**Maximum shift of a host atom and maximum gap near the Fermi level for point defects in crystals that contain thorium**

12 point defects in crystals that contain thorium, maximum shift of a host atom and maximum gap near the Fermi level. All values calculated with PBEsol in the unnamed code.

| crystal | crystal structure | defect | max. shift of a host atom (Å) | max. gap near the Fermi level (eV) |
|---|---|---|---|---|
| ThCs2Cl6 | P-3m1 | Cl vacancy, cell of 26 atoms | 0.3 | 4.33 |
| Th2SiGeO8 | I-4m2 | O interstitial, cell of 49 atoms | 1.0 | 4.21 |
| ThHfSi2O8 | I-4m2 | O interstitial, cell of 37 atoms | 0.7 | 4.14 |
| ThCl4 | I4_1/amd | H interstitial, cell of 31 atoms | 0.2 | 3.74 |
| ThTi2O6 | C2/c | Th-on-Ti antisite, cell of 36 atoms | 0.5 | 2.92 |
| ThHf2O6 | P-31m | O vacancy, cell of 26 atoms | 0.1 | 2.88 |
| ThO2 | Pnma | O vacancy (3-fold site), cell of 23 atoms | 0.1 | 2.79 |
| Th2CeO6 | Immm | O vacancy (next to 2 Ce and 2 Th), cell of 35 atoms | 0.2 | 2.53 |
| Th2SeN2 | I4/mmm | N vacancy, cell of 24 atoms | 0.1 | 1.33 |
| ThRbCuS3 | Cmcm | H interstitial, cell of 37 atoms | 0.1 | 1.12 |
| ThSO | P4/nmm | O vacancy, cell of 23 atoms | 0.1 | 0.69 |
| ThSeO | P4/nmm | O vacancy, cell of 23 atoms | 0.1 | 0.40 |

In most cases, the larger the maximum gap near the Fermi level, the larger the maximum shift of a host atom. The Cl vacancy in ThCs2Cl6 and the O interstitial in ThHfSi2O8 depart from this. The maximum gap near the Fermi level of the Cl vacancy in ThCs2Cl6 is larger (4.33 eV against 4.14 eV), but its maximum shift of a host atom is smaller (0.3 Å against 0.7 Å). A further exception is the O vacancy in ThHf2O6. Its maximum gap near the Fermi level of 2.88 eV is larger than that of the O vacancy in Th2CeO6 (2.53 eV), but its maximum shift of a host atom of 0.1 Å is smaller than the 0.2 Å of the O vacancy in Th2CeO6.